Tellurium vacancies: outward shift of the neighbours and gap between filled and empty levels

The 7 tellurium vacancies in the table below are compared by their outward shift of the neighbours and gap between filled and empty levels. Every entry is a calculated value, obtained with r2SCAN as implemented in VASP.

| crystal | crystal structure | defect | mean outward shift of neighbours (Å) | gap between filled and empty levels (eV) |
|---|---|---|---|---|
| Ge4Te3Se | Cm | Te vacancy (site 2 of 2), cell of 23 atoms | -0.42 | 0.390 |
| Ge6Te5Se | Cm | Te vacancy (site 1 of 5), cell of 35 atoms | -0.10 | 0.277 |
| Cd5Te4Se | R3m | Te vacancy (site 3 of 4), cell of 29 atoms | -0.42 | 0.862 |
| Ge3Sb2Te3Se3 | Cm | Te vacancy (next to 2 Ge and 3 Sb), cell of 32 atoms | -0.31 | 0.000 |
| MgZnCd3Te5 | R3m | Te vacancy (next to 3 Cd and 1 Mg), cell of 29 atoms | -0.29 | 1.474 |
| MgCdTe2 | P3m1 | Te vacancy (next to 3 Cd and 1 Mg), cell of 35 atoms | -0.19 | 1.574 |
| PdPtTe4 | P2_1/c | Te vacancy (next to 2 Pd, 1 Pt and 1 Te), cell of 23 atoms | 0.04 | 0.000 |

For the 4 members of the table that contain selenium, the mean outward shift of the neighbours comes to -0.31 Å. The other crystals reach a mean of -0.15 Å. No consistent connection between outward shift of the neighbours and gap between filled and empty levels can be read from these values.